# Maximum shift of a host atom, defect formation energy and gap between filled and empty levels of sulfur vacancies

The table lists maximum shift of a host atom, defect formation energy and gap between filled and empty levels for 9 sulfur vacancies. All values were calculated with PBEsol in the unnamed code.

| crystal | crystal structure | defect | max. shift of a host atom (Å) | defect formation energy (eV) | gap between filled and empty levels (eV) |
|---|---|---|---|---|---|
| Cu2HgGeS4 | I-42m | S vacancy, +1.5% biaxial strain in the (001) plane, cell of 31 atoms | 1.6 | 1.7 | 0.13 |
| PtS | P4_2/mmc | S vacancy, −0.75% biaxial strain in the (001) plane, cell of 31 atoms | 0.1 | 3.7 | 0.56 |
| Zn3Cd2Te2S3 | R3m | S vacancy (site 2 of 3), cell of 29 atoms | 0.5 | 3.1 | 0.45 |
| Ge2TeS | Pm | S vacancy, cell of 31 atoms | 2.5 | 1.9 | 0.00 |
| TiS3 | – | S vacancy (3-fold site), sheet, cell of 31 atoms | 1.0 | 0.5 | 0.21 |
| Sn2TeS3 | R-3m | S vacancy, cell of 23 atoms | 0.6 | 1.2 | 0.00 |
| WMoS4 | – | S vacancy (next to 1 Mo and 2 W), sheet, cell of 35 atoms | 0.1 | 3.0 | 1.25 |
| Mg2Zn2SiGeS8 | C2/m | S vacancy (next to 1 Mg, 1 Si and 2 Zn), cell of 27 atoms | 1.7 | 1.2 | 0.00 |
| Cd5HgS6 | P3m1 | S vacancy (site 1 of 6), cell of 35 atoms | 0.7 | 2.8 | 0.78 |

The mean gap between filled and empty levels is 0.04 eV among the 3 crystals that contain germanium and 0.54 eV among the others. Crystals with a larger gap between filled and empty levels mostly have a smaller maximum shift of a host atom. Compare the S vacancy in Cu2HgGeS4 with the S vacancy in Sn2TeS3. The S vacancy in Cu2HgGeS4 has the larger gap between filled and empty levels, 0.13 eV against 0.00 eV, and still its maximum shift of a host atom of 1.6 Å is larger than the 0.6 Å of the S vacancy in Sn2TeS3.